Density and mean nearest-neighbour distance computed for a set of crystals that contain yttrium

For 8 crystals that contain yttrium, the density and mean nearest-neighbour distance were calculated with SevenNet-0 using SevenNet, and the results are given below. The mean atomic mass required no calculation. It was determined from the formula of each crystal.

\begin{tabular}{lrrr}
\hline
crystal & mean atomic mass (u) & density (g/cm³) & mean nearest-neighbour distance (Å) \\
\hline
YSb (rock salt) & 105 & 5.82 & 3.1093 \\
Y2BrClO2 (P4mm) & 54 & 3.99 & 2.5381 \\
LaYO2F2 (R3m) & 50 & 5.55 & 2.3716 \\
Y2O3 (Pnma) & 45 & 5.71 & 2.2858 \\
YTiO3 (P6\_3/mmc) & 37 & 4.71 & 2.0565 \\
YB2 (I4/mmm) & 37 & 3.97 & 1.8992 \\
YScV2O8 (I-4) & 30 & 4.37 & 1.8480 \\
YScSi2O7 (C2) & 27 & 3.64 & 1.7415 \\
\hline
\end{tabular}

A larger mean nearest-neighbour distance generally went together with a higher mean atomic mass.